## Calculated formation energy and band gap for crystals that contain lithium

We calculated the formation energy and band gap of 10 crystals that contain lithium with PBEsol, using Quantum ESPRESSO. The table collects the results. The mean atomic mass is read off the formula. It is not an output of the calculations.

\begin{tabular}{lrrrr}
\hline
crystal & structure & formation energy (eV/atom) & band gap (eV) & mean atomic mass (u) \\
\hline
Li6NCl3 & P-3m1 & -1.312 & 2.1 & 16 \\
Li3VO4 & Pmn2\_1 & -2.423 & 4.0 & 17 \\
LiFeN & P6\_3mc & -0.412 & 0.2 & 26 \\
CsLiNiF6 & F-43m & -2.063 & 1.7 & 35 \\
NaLi2Sb & Heusler & -0.593 & 0.7 & 40 \\
Li2La2Si3 & Cmcm & -0.652 & 0.0 & 54 \\
Li4Fe3CoSe8 & R-3m & -0.559 & 0.0 & 55 \\
LiAuO & Cmme & -0.910 & 1.1 & 73 \\
LiIn2CuSe4 & I-4 & -0.618 & 0.4 & 77 \\
Ba5NaCaLiN2 & Amm2 & -0.351 & 0.0 & 78 \\
\hline
\end{tabular}

Crystals with a higher formation energy mostly have a smaller band gap. Li2La2Si3 and LiFeN are one counterexample. The formation energy of LiFeN (-0.412 eV/atom) is higher than that of Li2La2Si3 (-0.652 eV/atom), but the band gap of LiFeN (0.2 eV) is larger than that of Li2La2Si3 (0.0 eV).